This table contains calculated net spin moment per atom and volume per atom for 10 crystals of three elements. Method: PBE+U. Program: VASP 6.6.1. The mean atomic mass follows directly from the formula of each crystal and is not a result of the calculations.

```json
[
  {"crystal": "RbVO3", "structure": "Pbcm", "mean atomic mass (u)": 37, "net moment per atom (μB)": 0.0, "volume per atom (Å³)": 18.64},
  {"crystal": "SrCo6O8", "structure": "I4/mmm", "mean atomic mass (u)": 38, "net moment per atom (μB)": 0.0, "volume per atom (Å³)": 14.12},
  {"crystal": "Sr2Co3O5", "structure": "C2/m", "mean atomic mass (u)": 43, "net moment per atom (μB)": 0.0, "volume per atom (Å³)": 13.97},
  {"crystal": "FeAgF3", "structure": "Pnma", "mean atomic mass (u)": 44, "net moment per atom (μB)": 0.0, "volume per atom (Å³)": 13.64},
  {"crystal": "MnSb2O5", "structure": "Cmc2_1", "mean atomic mass (u)": 47, "net moment per atom (μB)": 0.0, "volume per atom (Å³)": 13.71},
  {"crystal": "Mn2Ag6O7", "structure": "P2/c", "mean atomic mass (u)": 58, "net moment per atom (μB)": 0.4, "volume per atom (Å³)": 15.00},
  {"crystal": "Gd2Ni14Sn3", "structure": "R3m", "mean atomic mass (u)": 79, "net moment per atom (μB)": 0.7, "volume per atom (Å³)": 14.18},
  {"crystal": "EuAl7Au3", "structure": "R-3c", "mean atomic mass (u)": 85, "net moment per atom (μB)": 0.6, "volume per atom (Å³)": 18.73},
  {"crystal": "Gd7Cu8Ge10", "structure": "Cmmm", "mean atomic mass (u)": 93, "net moment per atom (μB)": 2.0, "volume per atom (Å³)": 18.69},
  {"crystal": "Gd2GeAs2", "structure": "Ibam", "mean atomic mass (u)": 107, "net moment per atom (μB)": 2.9, "volume per atom (Å³)": 26.57}
]
```

The table shows a tendency for the net spin moment per atom to be larger in crystals whose mean atomic mass is higher. An exception is EuAl7Au3: its mean atomic mass is higher than that of Gd2Ni14Sn3 (85 u against 79 u), but its net spin moment per atom is smaller (0.6 μB against 0.7 μB).